This table collects 13 crystals of space group I-4m2 together with their volume per atom and density. The values come from calculations with PET-OMat-S+D3(BJ), run in UPET. You do not need a calculation for the mean atomic mass: it comes straight from the formula.

```
crystal    volume per atom (Å³)  density (g/cm³)  mean atomic mass (u)
Hg3Te2Se                  33.25             7.79                   156
ZrHfSi2O8                 10.92             5.75                    38
Ga3In2Sb5                 31.20             5.57                   105
Ga3As2N                   18.52             5.57                    62
AlGa2N3                   11.14             5.18                    35
AlGa2Sb3                  28.93             5.09                    89
AlGa2As3                  22.89             4.73                    65
ZnCd6S7                   24.30             4.71                    69
LaYV2O8                   14.40             4.40                    38
MgCd2S3                   24.16             3.96                    58
AlGa2P3                   20.20             3.55                    43
LaAlS3                    25.46             3.42                    52
SiO2                      21.23             1.57                    20
```

As a general tendency, the mean atomic mass is higher where the volume per atom is larger. The trend is not followed by LaAlS3 and AlGa2As3. The volume per atom of LaAlS3 is larger (25.46 Å³, against 22.89 Å³ for AlGa2As3), while the mean atomic mass of LaAlS3, at 52 u, is lower than the 65 u of AlGa2As3. On average, the volume per atom is 15.52 Å³ for the 3 crystals that contain oxygen and 24.00 Å³ for the remaining ones.